**Calculated lattice parameter b, band gap and lattice parameter a for crystals of space group P2 that contain oxygen**

For 16 crystals of space group P2 that contain oxygen, the lattice parameter b, band gap and lattice parameter a were calculated with PBEsol, using GPAW, and are collected in the following table.

```
crystal	b (Å)	band gap (eV)	a (Å)
SiGeSnO6	6.0108	2.86	5.3909
ZrHfSi2O8	5.3603	3.64	5.2964
ZrHfTiSiO8	5.4196	2.66	5.3823
MgZrTa2O8	5.6892	3.81	4.7969
Hf2TiGeO8	5.4639	3.05	5.4465
MgTiTa2O8	5.6408	2.78	4.6553
AlCuW2O8	5.5800	0.79	4.5509
AlCuMo2O8	5.5615	0.58	4.5351
MgHfTa2O8	5.6994	3.90	4.7827
Zr2TiSi3O12	5.7355	4.20	5.5638
La2TaNbO8	5.6664	3.51	5.2882
SiGeSnPbO8	5.5949	0.96	4.4952
LaScTa2O8	5.6719	3.89	5.0948
TiSiO4	5.3149	4.02	5.7927
InCuW2O8	5.7935	0.65	4.7883
ScCuW2O8	5.7286	0.91	4.7583
```

- Where the lattice parameter a is larger, the band gap is mostly larger too.
- This does not hold for SiGeSnO6 and MgHfTa2O8. The lattice parameter a of SiGeSnO6 is larger (5.3909 Å against 4.7827 Å), but its band gap is smaller, at 2.86 eV against 3.90 eV.
- Another case of this kind is given by ZrHfTiSiO8 and MgZrTa2O8. The lattice parameter a of ZrHfTiSiO8 is larger, at 5.3823 Å against 4.7969 Å, but the band gap of ZrHfTiSiO8 is smaller, with 2.66 eV compared with 3.81 eV for MgZrTa2O8.
- A mean band gap of 0.73 eV is found for the 4 crystals that contain copper, compared with 3.27 eV for the rest.